The values in the table come from PBEsol calculations in the unnamed code and give the transverse speed of sound and maximum zone-centre phonon frequency without LO shift of 11 crystals of four elements.

```
crystal,structure,transverse speed of sound (km/s),"max. phonon at Γ, no LO shift (cm⁻¹)"
TiV2CN2,P-6m2,5.84,700.05
AlInAu2O4,R-3m,2.18,692.04
Ti2NbMoN2,Imm2,3.24,674.75
Ti3NbAl2N2,P3m1,4.90,607.66
MgZnCdO3,Cm,2.42,532.05
NaGaSnS4,I-4,1.77,361.92
ZnAlSbTe,R3m,2.31,318.39
In2Ag2SeS3,C2,1.73,307.88
Ga2Cu2Te3S,C2,2.23,303.60
Ge2SnTe2Se,Cm,2.08,169.60
Cd2Hg2Te3Se,P3m1,1.39,165.57
```

The maximum zone-centre phonon frequency without LO shift and the transverse speed of sound largely go together: a higher maximum zone-centre phonon frequency without LO shift usually comes with a higher transverse speed of sound. The tendency does not hold for AlInAu2O4 and MgZnCdO3. With 692.04 cm⁻¹ against 532.05 cm⁻¹, AlInAu2O4 has the higher maximum zone-centre phonon frequency without LO shift, yet its transverse speed of sound is lower: 2.18 km/s against 2.42 km/s. The 3 crystals that contain nitrogen have a mean transverse speed of sound of 4.66 km/s, the others a mean of 2.01 km/s. The transverse speed of sound is highest for TiV2CN2, at 5.84 km/s, and lowest for Cd2Hg2Te3Se, at 1.39 km/s. The maximum zone-centre phonon frequency without LO shift hardly separates TiV2CN2 (700.05 cm⁻¹) from AlInAu2O4 (692.04 cm⁻¹), yet their transverse speed of sound does: 5.84 km/s against 2.18 km/s.